### Nitrogen-doped crystals: gap between filled and empty levels and maximum atomic spin moment

Calculated with PBEsol in VASP 6.6.1, the gap between filled and empty levels and maximum atomic spin moment of 12 nitrogen-doped crystals are collected in the table below.

| crystal | crystal structure | defect | gap between filled and empty levels (eV) | max. spin moment of an atom (μB) |
|---|---|---|---|---|
| VO2 | Pnma | N-doped, cell of 24 atoms | 0.00 | 0.98 |
| Bi2SO2 | I4/mmm | N-doped, cell of 25 atoms | 0.00 | 0.13 |
| Ni3TeO6 | R3 | N-doped, cell of 40 atoms | 0.00 | 1.57 |
| MgO | rock salt | N-doped, cell of 32 atoms | 0.00 | 0.44 |
| BaZrO3 | I4/mcm | N-doped, cell of 30 atoms | 0.00 | 0.49 |
| ZrSO | P2_13 | N-doped, cell of 24 atoms | 0.09 | 0.43 |
| VPbO3 | P4mm | N-doped, cell of 30 atoms | 0.10 | 0.84 |
| In2O3 | Ia-3 | N-doped, cell of 40 atoms | 0.41 | 0.45 |
| Si3GeO8 | P-4 | N-doped, cell of 24 atoms | 0.75 | 0.54 |
| ZrHfGe2O8 | I-4 | N-doped, cell of 24 atoms | 0.77 | 0.51 |
| SiGeO4 | P2_1 | N-doped, cell of 24 atoms | 0.91 | 0.56 |
| AlGaO3 | Cc | N-doped, cell of 40 atoms | 0.92 | 0.54 |

The maximum atomic spin moment gives no clear indication of the gap between filled and empty levels here.